### Table of density of states near the Fermi level and work function for films that contain tungsten

With WC in PySCF 2.15.1, the density of states near the Fermi level and work function were calculated for 7 films that contain tungsten, and the table collects the results. Structural relaxation had been carried out separately, with PBE.

```
crystal         crystal structure                    film  DOS within 0.2 eV of the Fermi level (states/eV per atom)  work function (eV)
Al2WMoSi2(100)                  –  8 Å, Al at the surface                                                      0.773               3.242
WMoSi2Ge2(100)                  –  8 Å, Ge at the surface                                                      0.600               4.328
TaW2(10-10)                 P-3m1                   7.9 Å                                                      0.975               4.420
WMo3Si8(010)                 Immm                   7.9 Å                                                      0.476               4.572
WMoSi4(100)                     –  8 Å, Si at the surface                                                      0.555               4.593
WMoSi2As2(100)                  –  8 Å, As at the surface                                                      0.726               4.718
WMo(010)                     Cmmm                   6.7 Å                                                      0.962               5.067
```

Of the crystals listed, WMo(010) has the largest work function, at 5.067 eV, and Al2WMoSi2(100) the smallest work function, at 3.242 eV. No clear relation between work function and density of states near the Fermi level emerges from the table.